### Films that contain germanium: surface energy, minimum direct gap, electron affinity and ionisation energy

The surface energy, minimum direct gap, electron affinity and ionisation energy of 10 films that contain germanium were calculated with PBEsol. The program was Quantum ESPRESSO. The results are in the table.

```
crystal            crystal structure    film  surface energy (J/m²)  minimum direct gap (eV)  electron affinity (eV)  ionisation energy (eV)
GeO2(100)                   P4_2/mnm   8.8 Å                   1.06                     2.16                   6.282                     8.4
ZrGeO4(010)                     Cmmm  13.4 Å                   1.07                     1.24                   6.168                     7.4
CdGeO3(11-20)                   R-3c   7.9 Å                   0.91                     1.04                   5.585                     6.6
MgGeSe3(11-20)                   R3c   6.6 Å                   0.05                     1.22                   4.657                     5.9
Ca2Ge2Te3Se3(010)                 Cm   7.2 Å                   0.27                     0.53                   4.375                     4.9
ZnGeN2(010)                   P2_1/c   6.4 Å                   1.40                     1.59                   4.294                     5.8
HfGeTe4(110)                  Cmc2_1   7.7 Å                   0.61                     0.63                   4.218                     4.8
SnGeSiC(11-20)                   R3m   3.7 Å                   0.95                     0.94                   4.126                     5.0
GeSnSeS(110)                  Pmc2_1   5.8 Å                   0.22                     1.24                   3.608                     4.8
K2Ge2Pb2O7(10-10)                P-3  15.0 Å                   0.58                     2.53                   2.293                     4.8
```

As a rule, the ionisation energy is higher in the crystals whose electron affinity is larger. The rule is not strict. Not every pair follows the trend. Take Ca2Ge2Te3Se3(010) and ZnGeN2(010), with an electron affinity of 4.375 eV and 4.294 eV. The ionisation energy values are 4.9 eV and 5.8 eV. So the ionisation energy of Ca2Ge2Te3Se3(010) is lower, against the trend. Now group the crystals. Those that contain oxygen number 4. Their ionisation energy averages 6.8 eV, against 5.2 eV for the others.